For 16 crystals that contain molybdenum, densities of states near the Fermi level were computed with HSE06, using the unnamed code, and are collected below. Structures were relaxed beforehand with r2SCAN. Mean atomic mass comes from the chemical formula, not from the calculations.

<table>
<tr><th>crystal</th><th>mean atomic mass (u)</th><th>DOS within 0.2 eV of the Fermi level (states/eV per atom)</th></tr>
<tr><td>TaNb2MoC2 (P3m1)</td><td>81</td><td>0.277</td></tr>
<tr><td>Ni5RhMo2 (Amm2)</td><td>74</td><td>0.380</td></tr>
<tr><td>Mo2P3 (P-6m2)</td><td>57</td><td>0.155</td></tr>
<tr><td>Ti2AlMo (Heusler)</td><td>55</td><td>0.522</td></tr>
<tr><td>Ta5Mo (Cmmm)</td><td>167</td><td>0.900</td></tr>
<tr><td>Nb3Mo (Cmcm)</td><td>94</td><td>0.897</td></tr>
<tr><td>Ta4WMo5 (P4/mmm)</td><td>139</td><td>0.466</td></tr>
<tr><td>TaMo5 (P4/mmm)</td><td>110</td><td>0.422</td></tr>
<tr><td>Ni4Mo (I4/m)</td><td>66</td><td>0.622</td></tr>
<tr><td>MoSiC2 (P6_3mc)</td><td>37</td><td>0.216</td></tr>
<tr><td>Ti2TaMoSi4 (Pmm2)</td><td>61</td><td>0.365</td></tr>
<tr><td>TaWMoN3 (R3)</td><td>84</td><td>0.401</td></tr>
<tr><td>Pd4Mo (R-3m)</td><td>104</td><td>0.825</td></tr>
<tr><td>NiMoO3 (R-3)</td><td>41</td><td>0.215</td></tr>
<tr><td>TaAlMoC (P-6m2)</td><td>79</td><td>0.311</td></tr>
<tr><td>ZrMo2CN2 (Imm2)</td><td>54</td><td>0.307</td></tr>
</table>

Looking down the density of states near the Fermi level column, the values run from 0.155 states/eV per atom for Mo2P3 to 0.900 states/eV per atom for Ta5Mo. On the whole, mean atomic mass and density of states near the Fermi level rise together. Where the mean atomic mass is higher, the density of states near the Fermi level is mostly higher too. Not every pair follows the tendency. The mean atomic mass of TaNb2MoC2 is higher than that of Ti2AlMo (81 u versus 55 u), while its density of states near the Fermi level of 0.277 states/eV per atom is lower than the 0.522 states/eV per atom of Ti2AlMo. Among the 4 crystals that contain carbon, the mean density of states near the Fermi level comes to 0.278 states/eV per atom, while the others have a mean of 0.514 states/eV per atom.